# Band gaps of crystals of space group I-42m

Consider the 7 crystals of space group I-42m in the table below, whose band gaps have been obtained from G0W0@PBE calculations run in VASP 6.6.1. We start from structures that had already been relaxed with PBE. Unlike the other columns, the mean atomic mass needs no calculation of this kind, since it follows from the formula.

| crystal | mean atomic mass (u) | band gap (eV) |
|---|---|---|
| Zr3SnO8 | 43.36 | 5.0 |
| Zr3TiO8 | 37.46 | 5.1 |
| ZrTi3O8 | 30.23 | 4.0 |
| Zr3GeO8 | 39.52 | 5.6 |
| Al4As3P | 45.46 | 2.0 |
| ZrSn3O8 | 47.95 | 2.6 |
| Hf3TiO8 | 59.28 | 5.3 |

The band gap ranges from 2.0 eV for Al4As3P up to 5.6 eV for Zr3GeO8. In this set of crystals, knowing the band gap tells us little about the mean atomic mass.